## Crystals that contain lithium: elastic constant C12 and formation energy

The table below lists elastic constant C12 and formation energy for 9 crystals that contain lithium, calculated with PET-OMAD-S in UPET 0.3.1.

```
crystal,C12 (GPa),formation energy (eV/atom)
LiCuSb (P6_3mc),54,-0.29
Li2AgGe (Heusler),50,-0.25
Li2AgSn (F-43m),48,-0.40
Li2PbBiSb (P4mm),34,-0.11
LiAlGe (half-Heusler),33,-0.30
LiCl (rock salt),20,-1.87
Li3GaIn (R3m),18,-0.32
Li4AsI (I4/mmm),16,-0.58
Li3Bi (P6_3/mmc),12,-0.55
```

In general, the elastic constant C12 is higher where the formation energy is higher. One departure from this concerns Li2PbBiSb and LiCuSb. Although the formation energy of Li2PbBiSb is higher, at −0.11 eV/atom against −0.29 eV/atom, its elastic constant C12 is lower, at 34 GPa against 54 GPa. The tendency is broken by LiAlGe and Li2AgSn as well. The formation energy is higher for LiAlGe (−0.30 eV/atom) than for Li2AgSn (−0.40 eV/atom), while the elastic constant C12 of LiAlGe (33 GPa) is lower than the elastic constant C12 of Li2AgSn (48 GPa). Of all entries, Li2PbBiSb has the highest formation energy (−0.11 eV/atom) and LiCl the lowest (−1.87 eV/atom).